### Crystals that contain titanium: volume per atom, formation energy and density

This table holds calculated volume per atom, formation energy and density for 8 crystals that contain titanium. The method is PBE, and the program is GPAW 26.7.0. The column with the mean atomic mass needs no calculation. The formula fixes it.

| crystal | volume per atom (Å³) | formation energy (eV/atom) | mean atomic mass (u) | density (g/cm³) |
|---|---|---|---|---|
| TiPd5 (F-43m) | 16.14 | -0.1788 | 96.7 | 9.94 |
| TiVC2 (P-6m2) | 9.61 | -0.5458 | 30.7 | 5.31 |
| TiAl12 (Im-3) | 17.20 | -0.0781 | 28.6 | 2.76 |
| PbTiO3 (I4/m) | 15.27 | -2.2957 | 60.6 | 6.59 |
| TiTaMo2 (P2/m) | 16.46 | -0.0712 | 105.2 | 10.61 |
| Ti3Al3Ru2 (Pmm2) | 15.09 | -0.4697 | 53.3 | 5.87 |
| HfTiGe2O8 (I-4m2) | 11.49 | -2.3167 | 41.6 | 6.02 |
| HfTiH4 (R-3m) | 8.07 | -0.4699 | 38.4 | 7.90 |

Crystals with a higher density mostly have a higher mean atomic mass too. Ti3Al3Ru2 and HfTiH4 are one counterexample. The density of HfTiH4 (7.90 g/cm³) is higher than that of Ti3Al3Ru2 (5.87 g/cm³), but the mean atomic mass of HfTiH4 (38.4 u) is lower than that of Ti3Al3Ru2 (53.3 u). Heavier atoms would raise the density of Ti3Al3Ru2, but they are spread out more, 15.09 Å³ per atom against 8.07 Å³ for HfTiH4. Since density is mean atomic mass over volume per atom, Ti3Al3Ru2 ends up the less dense crystal. The density ranges from 2.76 g/cm³ for TiAl12 up to 10.61 g/cm³ for TiTaMo2.

With PBE, volumes usually come out a little large, and densities correspondingly a little low.